Calculations with PBE+D3(BJ), run in GPAW, provide the maximum shift of a host atom, defect formation energy and density of states near the Fermi level of the 10 point defects in crystals that contain hafnium listed below.

| crystal | crystal structure | defect | max. shift of a host atom (Å) | defect formation energy (eV) | DOS within 0.4 eV of the Fermi level (states/eV per atom) |
|---|---|---|---|---|---|
| HfNbS4 | P-3m1 | Li interstitial, cell of 25 atoms | 0.139 | -2.0 | 0.373 |
| HfSeS | P-6m2 | S interstitial, cell of 25 atoms | 0.889 | 0.0 | 0.158 |
| Hf2TeSe2S | P3m1 | Se vacancy (site 1 of 2), cell of 23 atoms | 0.039 | 3.9 | 0.341 |
| HfTiSe4 | P-3m1 | Hf vacancy, cell of 23 atoms | 0.047 | 6.7 | 0.502 |
| HfTiTe4 | P-3m1 | H interstitial, cell of 25 atoms | 0.253 | 0.5 | 0.411 |
| HfTeS | P3m1 | Hf vacancy, cell of 26 atoms | 0.102 | 4.6 | 0.274 |
| HfTeSe | P3m1 | Te vacancy, cell of 26 atoms | 0.287 | 2.8 | 0.337 |
| HfReSe2S2 | P-6m2 | Se vacancy, cell of 23 atoms | 0.406 | 2.6 | 0.534 |
| Hf2TeS3 | P3m1 | Te vacancy, cell of 23 atoms | 0.065 | 2.9 | 0.337 |
| HfTe2 | CdI2 type | F interstitial, cell of 28 atoms | 0.306 | -2.0 | 0.281 |

The maximum shift of a host atom ranges from 0.039 Å for the Se vacancy in Hf2TeSe2S to 0.889 Å for the S interstitial in HfSeS. As a rule, those crystals whose maximum shift of a host atom is larger have a defect formation energy that is lower. Not every crystal fits. The Se vacancy in HfReSe2S2 has a larger maximum shift of a host atom than the Li interstitial in HfNbS4 (0.406 Å against 0.139 Å), but a higher defect formation energy (2.6 eV against -2.0 eV).